The following table gives formation energy, effective electron mass and density for 7 crystals of space group P3m1 that contain oxygen. The values were obtained with PBEsol, as implemented in CP2K.

| crystal | formation energy (eV/atom) | electron mass (mₑ) | density (g/cm³) |
|---|---|---|---|
| BaSr2Ti2SnO9 | -2.8825 | 1.07 | 5.783 |
| LuScO3 | -3.5551 | 0.97 | 7.592 |
| LaScO3 | -3.3702 | 0.95 | 5.609 |
| Ba2SrTi3O9 | -3.2262 | 0.81 | 5.745 |
| AuSbO2 | -0.2732 | 0.72 | 8.736 |
| MgZn2O3 | -1.8342 | 0.19 | 4.711 |
| SrGeCO | -0.7444 | 0.15 | 4.774 |

In general, the formation energy is lower where the effective electron mass is larger. BaSr2Ti2SnO9 and LaScO3 run against this tendency. The effective electron mass is 1.07 mₑ for BaSr2Ti2SnO9 and 0.95 mₑ for LaScO3, but the formation energy of BaSr2Ti2SnO9, -2.8825 eV/atom, is higher than that of LaScO3, -3.3702 eV/atom. Of the crystals listed, AuSbO2 has the highest formation energy (-0.2732 eV/atom) and LuScO3 the lowest (-3.5551 eV/atom).